Table of surface energy, mean nearest-neighbour distance and density of states near the Fermi level: films that contain iron

For 10 films that contain iron, the surface energy, mean nearest-neighbour distance and density of states near the Fermi level given here were computed at the PBEsol level using GPAW 26.7.0.

```
crystal        crystal structure    film  surface energy (J/m²)  mean nearest-neighbour distance (Å)  DOS within 0.2 eV of the Fermi level (states/eV per atom)
Fe3Ge(0001)             P6_3/mmc   4.2 Å                  1.877                               2.4486                                                        1.1
FeB4(010)                   Pnnm  13.2 Å                  3.789                               1.7448                                                        0.2
FeCo4(100)                  C2/m   3.6 Å                  2.895                               2.3634                                                        1.1
Fe2CoRh(110)             Heusler   4.1 Å                  2.284                               2.4063                                                        0.7
FeCoB2(010)               Pmc2_1   7.8 Å                  3.486                               1.9117                                                        0.8
MnFeB2(010)               Pmc2_1  12.1 Å                  3.504                               1.9359                                                        0.6
MnAlFe2(110)             Heusler   4.0 Å                  2.627                               2.3060                                                        1.4
FeCo2Si(110)             Heusler   3.9 Å                  2.289                               2.3562                                                        0.8
Ti2FeS4(001)                C2/m  10.1 Å                  1.713                               2.2686                                                        0.5
Fe3Co2Ni(110)             P4/mmm   4.0 Å                  2.356                               2.3497                                                        0.7
```

The mean nearest-neighbour distances and surface energies broadly run against each other: where the mean nearest-neighbour distance is larger, the surface energy is mostly lower. The trend does not hold for FeCo4(100) and Ti2FeS4(001). Although the mean nearest-neighbour distance of FeCo4(100) is larger (2.3634 Å compared with 2.2686 Å), its surface energy of 2.895 J/m² is higher than the 1.713 J/m² of Ti2FeS4(001). The 3 crystals that contain boron have a mean surface energy of 3.593 J/m², compared with 2.292 J/m² for the others.